Calculated values of maximum gap near the Fermi level, change in volume per atom and distance to the site's neighbours are given for 6 point defects in crystals that contain silicon. All calculations were carried out in VASP 6.6.1 at the LDA level.

```
crystal   crystal structure                      defect  max. gap near the Fermi level (eV)  change in volume (%)  mean distance to neighbours (Å)
Si3Ge3N8                 Pm  Al-doped, cell of 28 atoms                                3.31                   1.7                             1.82
TiSiO4                 Cmmm  Ta-doped, cell of 24 atoms                                1.10                   1.9                             1.96
Si                  diamond  Sb-doped, cell of 32 atoms                                0.36                   1.4                             2.56
SiC                    P3m1   B-doped, cell of 40 atoms                                1.00                   1.1                             1.94
HfSiO4             I4_1/amd  Bi-doped, cell of 36 atoms                                3.22                   2.4                             2.27
SiO2               P4_12_12  Ge-doped, cell of 24 atoms                                5.09                  −0.9                             1.73
```

- For most crystals in the table, a larger distance to the site's neighbours is accompanied by a smaller maximum gap near the Fermi level.
- One deviation is found for Bi-doped HfSiO4 and B-doped SiC. The distance to the site's neighbours is 2.27 Å for Bi-doped HfSiO4 and 1.94 Å for B-doped SiC, while the maximum gap near the Fermi level is 3.22 eV and 1.00 eV, so the maximum gap near the Fermi level of Bi-doped HfSiO4 is larger despite its larger distance to the site's neighbours.
- Averaged over the 3 crystals that contain oxygen, the maximum gap near the Fermi level is 3.14 eV. For the other crystals the average is 1.56 eV.